Table of crystals that contain oxygen with their formation energy, band gap and mean nearest-neighbour distance

For 12 crystals that contain oxygen, the table gives formation energy, band gap and mean nearest-neighbour distance. Everything in it was computed with BLYP in SIESTA.

| crystal | formation energy (eV/atom) | band gap (eV) | mean nearest-neighbour distance (Å) |
|---|---|---|---|
| SrLa2O4 (Cmcm) | -3.50 | 2.86 | 2.4561 |
| Sr2TaBiO6 (P4/mmm) | -2.55 | 0.00 | 2.2691 |
| Zr2HfPb3O9 (Cmmm) | -2.66 | 2.30 | 2.2554 |
| Mg2ZnO3 (Immm) | -2.59 | 2.71 | 2.1477 |
| Ca2HfSnO6 (Amm2) | -2.79 | 2.47 | 2.1279 |
| SrCaCo2O4 (P4/mmm) | -2.06 | 0.00 | 2.1115 |
| KTaO3 (R-3) | -2.87 | 4.40 | 2.0979 |
| CaZn5O6 (Cm) | -1.84 | 1.36 | 2.0359 |
| MgZn2O3 (P6_3mc) | -2.08 | 1.54 | 2.0189 |
| HfTiO4 (P-4m2) | -3.36 | 2.33 | 1.9951 |
| IrRu3O8 (C2/m) | -1.29 | 0.00 | 1.9848 |
| SnHClO (Pmm2) | -1.03 | 1.55 | 1.8400 |

MgZn2O3 and SnHClO have nearly the same band gap (1.54 eV and 1.55 eV), but clearly different values of formation energy: -2.08 eV/atom and -1.03 eV/atom. The band gap and the formation energy tend to move in opposite directions here. Where the band gap is larger, the formation energy is usually lower. SnHClO doesn't fit that tendency. Its band gap is larger than that of Sr2TaBiO6 (1.55 eV against 0.00 eV), yet its formation energy is higher (-1.03 eV/atom against -2.55 eV/atom).